Maximum atomic spin moment and substitution energy across point defects in crystals that contain oxygen

The values below are calculated with PBEsol in the unnamed plane-wave code and cover the maximum atomic spin moment and substitution energy of 8 point defects in crystals that contain oxygen.

<table>
<tr><th>crystal</th><th>crystal structure</th><th>defect</th><th>max. spin moment of an atom (μB)</th><th>substitution energy (eV)</th></tr>
<tr><td>Ba3Nb2O8</td><td>R-3m</td><td>Sn-doped, cell of 26 atoms</td><td>0.231</td><td>7.130</td></tr>
<tr><td>TaNbO5</td><td>P2/m</td><td>P-doped, cell of 28 atoms</td><td>0.415</td><td>5.345</td></tr>
<tr><td>ScMnAsO</td><td>P4/nmm</td><td>Cd-doped, cell of 32 atoms</td><td>1.851</td><td>4.905</td></tr>
<tr><td>VO2</td><td>P4_2/mnm</td><td>Rh-doped, cell of 24 atoms</td><td>0.785</td><td>4.284</td></tr>
<tr><td>LaSc2RuO6</td><td>R3</td><td>N-doped, cell of 40 atoms</td><td>0.825</td><td>3.250</td></tr>
<tr><td>NiO</td><td>R-3m</td><td>Te-doped, cell of 28 atoms</td><td>1.300</td><td>3.136</td></tr>
<tr><td>TiO2</td><td>P6_222</td><td>Er-doped, cell of 27 atoms</td><td>3.066</td><td>2.453</td></tr>
<tr><td>CaV2O5</td><td>Pmmn</td><td>Cr-doped, cell of 32 atoms</td><td>1.905</td><td>1.795</td></tr>
</table>

The largest maximum atomic spin moment belongs to Er-doped TiO2, with 3.066 μB. At the other end, the maximum atomic spin moment of Sn-doped Ba3Nb2O8 is smallest, with 0.231 μB. A larger maximum atomic spin moment largely goes together with a lower substitution energy, though not for every pair of crystals. Compared with N-doped LaSc2RuO6, Cd-doped ScMnAsO has a larger maximum atomic spin moment (1.851 μB against 0.825 μB) but a higher substitution energy (4.905 eV against 3.250 eV), contrary to the trend. We treat the defects as neutral and take the pure elements as the reservoirs for exchanged atoms.